Calculated gap between filled and empty levels and maximum atomic spin moment for point defects in crystals that contain silicon

For 16 point defects in crystals that contain silicon, the gap between filled and empty levels and maximum atomic spin moment were calculated with r2SCAN using VASP 6.6.1, and the results are collected in the table below.

| crystal | crystal structure | defect | gap between filled and empty levels (eV) | max. spin moment of an atom (μB) |
|---|---|---|---|---|
| SiC | R3m | 14.3% Bi | 0.000 | 0.39 |
| SiGeN2O | Cc | 25% Ga | 0.000 | 0.27 |
| Si5SnC6 | P31m | Fe-doped, cell of 36 atoms | 0.000 | 3.30 |
| KAlSiO4 | P31c | In-doped, cell of 42 atoms | 0.000 | 0.14 |
| CrSi2 | P6_222 | Cr-on-Si antisite, cell of 27 atoms | 0.000 | 2.67 |
| LiCrSi2O6 | C2/c | Si vacancy, cell of 39 atoms | 0.254 | 2.76 |
| LuScSi2O7 | C2 | Lu interstitial, cell of 34 atoms | 0.428 | 0.25 |
| ScTaSi2O8 | I-4m2 | Sb-doped, cell of 36 atoms | 0.492 | 0.19 |
| MgSiP2O8 | Amm2 | P vacancy (site 2 of 2), cell of 23 atoms | 0.619 | 0.71 |
| La2Si2O7 | P2_1/m | 25% Bi | 0.701 | 0.27 |
| KLaSiS4 | P2_1/m | 12.5% Cl | 0.815 | 0.20 |
| SiGe5N8 | I-4 | N interstitial, cell of 29 atoms | 0.865 | 0.35 |
| SrSi6N8 | Imm2 | 12.5% C | 1.003 | 0.36 |
| CaFe2Si4O12 | C2 | N-doped, cell of 38 atoms | 1.078 | 4.18 |
| Sc2Si2O7 | C2/m | Mn-doped, cell of 33 atoms | 1.192 | 3.75 |
| LiSiBO4 | I-4 | Ni-doped, cell of 35 atoms | 1.682 | 1.98 |

At 4.18 μB, the maximum atomic spin moment of N-doped CaFe2Si4O12 exceeds that of every other entry, and at 0.14 μB, the maximum atomic spin moment of In-doped KAlSiO4 is below all the rest. In this table the gap between filled and empty levels and the maximum atomic spin moment vary without any obvious connection to one another.